### Calculated electron affinity, ionisation energy and band gap for films with (010) faces

Below are 15 films with (010) faces. For each one, the table gives electron affinity, ionisation energy and band gap. The values come from HSE06 calculations in VASP. The structures used here come from an earlier relaxation with PBEsol.

```
crystal            crystal structure                     film  electron affinity (eV)  ionisation energy (eV)  band gap (eV)
ScInN2(010)                        –   9 Å, Sc at the surface                     2.2                     4.7          2.410
CrF2(010)                     P2_1/c                   11.6 Å                     3.3                     4.8          1.552
Ge5Te2Se2S(010)                   Cm                    8.0 Å                     4.1                     5.0          0.897
Sc2Ge2Te3Se2(010)                 Cm                    5.7 Å                     3.2                     5.1          1.879
AlIn4Sb3As2(010)                  Cm                    4.5 Å                     3.4                     5.4          1.955
Sb4Te3Se3(010)                  C2/m                    4.2 Å                     3.5                     5.6          2.088
KHS(010)                      P2_1/m                   12.2 Å                     1.4                     5.7          4.220
Cu2GeS3(010)                      Cc                   16.7 Å                     4.4                     5.8          1.406
Al6As5P(010)                      Cm                    6.0 Å                     4.9                     5.9          0.946
GaCuSeS(010)                      Cc                    7.7 Å                     3.6                     6.0          2.420
AlAgSeS(010)                      Cc                    8.2 Å                     3.6                     6.4          2.838
V2O5(010)                       Pmmn                    5.8 Å                     4.7                     7.7          2.943
Sr2BrCl3(010)                      –  13 Å, Br at the surface                     2.3                     8.0          5.760
HfTiO4(010)                       Pc                    9.4 Å                     4.1                     8.7          4.611
SiGeO4(010)                     Cmmm                   12.3 Å                     5.0                     9.0          3.942
```

SiGeO4(010) has the highest ionisation energy, at 9.0 eV. ScInN2(010) has the lowest, at 4.7 eV. As a rule, a larger band gap comes with a higher ionisation energy. The rule is not strict.

Compare ScInN2(010) with Al6As5P(010). ScInN2(010) has the larger band gap: 2.410 eV against 0.946 eV. Its ionisation energy is lower, though: 4.7 eV against 5.9 eV. A further exception is AlIn4Sb3As2(010) compared with Cu2GeS3(010). AlIn4Sb3As2(010) has a larger band gap (1.955 eV vs. 1.406 eV), but its ionisation energy is lower (5.4 eV vs. 5.8 eV).